## Crystals of space group P4/mmm: calculated density, density of states near the Fermi level and lattice parameter a

This table holds the density, density of states near the Fermi level and lattice parameter a that I calculated for 8 crystals of space group P4/mmm. The calculations were done with PBE+D3(BJ) in Quantum ESPRESSO 7.5.

```
crystal  density (g/cm³)  DOS within 0.2 eV of the Fermi level (states/eV per atom)  a (Å)
MgIn3               6.32                                                      0.441   3.29
CaCuO2              4.84                                                      0.180   3.85
HgPbF6              5.06                                                      0.131   4.35
HgSiF6              3.75                                                      0.088   4.08
CuCl2               2.99                                                      0.534   4.49
HgGeF6              4.18                                                      0.108   4.13
MgCuO2              4.95                                                      0.178   3.76
HgSnF6              4.31                                                      0.114   4.25
```

Within this set, the density does not follow the density of states near the Fermi level in any recognizable manner. The series HgSiF6 0.088 states/eV per atom, HgGeF6 0.108 states/eV per atom, HgSnF6 0.114 states/eV per atom, HgPbF6 0.131 states/eV per atom shows the density of states near the Fermi level rising at each step down the group. The highest density of states near the Fermi level in the table belongs to CuCl2 (0.534 states/eV per atom), the lowest to HgSiF6 (0.088 states/eV per atom). The 4 crystals that contain fluorine have a mean density of states near the Fermi level of 0.110 states/eV per atom. The others have a mean of 0.333 states/eV per atom.